The table below gives the density of states near the Fermi level and mean nearest-neighbour distance of 11 crystals that contain tantalum, calculated with revTPSS in VASP 6.6.1.

```
crystal,DOS within 0.2 eV of the Fermi level (states/eV per atom),mean nearest-neighbour distance (Å)
TaN (P-62m),0.09,2.0867
TaNbC (P3m1),0.28,2.1871
Ba2TiTaO6 (Fm-3m),0.22,2.1939
TaMoC2 (P-3m1),0.56,2.2260
TaNb2N3 (P-6m2),0.09,2.2308
HfTa2C3 (P-3m1),0.26,2.2432
HfTaC2 (P-3m1),0.29,2.2932
TaSi3Ge4 (P-43m),0.45,2.4425
TaCo2 (cubic Laves),1.52,2.4848
TaCo3Ru3W (P4mm),0.82,2.5751
TaW3 (P2/m),0.35,2.7529
```

The largest mean nearest-neighbour distance belongs to TaW3 (2.7529 Å), and the smallest mean nearest-neighbour distance to TaN (2.0867 Å). The mean nearest-neighbour distance and the density of states near the Fermi level tend to rise together: crystals with a larger mean nearest-neighbour distance mostly show a higher density of states near the Fermi level. An exception can be seen in TaNb2N3, whose mean nearest-neighbour distance (2.2308 Å) is larger than that of TaNbC (2.1871 Å), while its density of states near the Fermi level (0.09 states/eV per atom) is lower than that of TaNbC (0.28 states/eV per atom).